This table covers 16 films with (11-20) faces that contain nitrogen. The minimum direct gap, ionisation energy and electron affinity shown for each were computed with LDA, and the runs were done in GPAW. All calculations start from structures relaxed with PBEsol.

```
crystal,crystal structure,film,minimum direct gap (eV),ionisation energy (eV),electron affinity (eV)
GaAlN2(11-20),–,"8 Å, Al at the surface",2.18,6.035,3.9
AlGaPN(11-20),P3m1,5.3 Å,1.19,5.615,4.7
AlBN2(11-20),–,"9 Å, Al at the surface",2.72,5.420,2.7
Al3Ga5In2N10(11-20),–,"8 Å, In at the surface",1.41,5.837,4.4
In2PN(11-20),R3m,5.7 Å,0.67,5.156,4.8
B4PN3(11-20),P3m1,5.4 Å,1.03,5.240,4.2
AlGaAsN(11-20),R3m,3.5 Å,2.19,5.697,3.5
GaInSbN(11-20),R3m,3.9 Å,1.71,5.138,3.6
Ga4SbAsN2(11-20),–,"7 Å, Sb at the surface",0.53,4.923,4.4
GaInAsN(11-20),P3m1,5.6 Å,0.71,5.328,4.9
B10Sb2P3N5(11-20),–,"7 Å, Sb at the surface",0.73,4.671,4.3
Y2Al3Ga5N10(11-20),–,"8 Å, Y at the surface",1.79,4.080,2.3
Sc2Al3B5N10(11-20),–,"7 Å, Sc at the surface",1.85,3.405,1.6
Ga2AsN(11-20),P3m1,7.1 Å,0.62,5.121,4.5
Cd3Hg2Ge5N10(11-20),–,"8 Å, Hg at the surface",0.45,5.699,5.4
GaN(11-20),R-3m,9.4 Å,0.54,4.621,4.1
```

Crystals with a larger minimum direct gap mostly have a smaller electron affinity, though the trend is not strict. One exception is AlGaPN(11-20), with a minimum direct gap of 1.19 eV and an electron affinity of 4.7 eV, compared with GaN(11-20), with a minimum direct gap of 0.54 eV and an electron affinity of 4.1 eV. Its minimum direct gap is larger, but its electron affinity is larger. The electron affinity spans from 1.6 eV for Sc2Al3B5N10(11-20) to 5.4 eV for Cd3Hg2Ge5N10(11-20). Averaged over the 7 crystals that contain aluminium, the electron affinity is 3.3 eV. For the rest of the table it is 4.5 eV.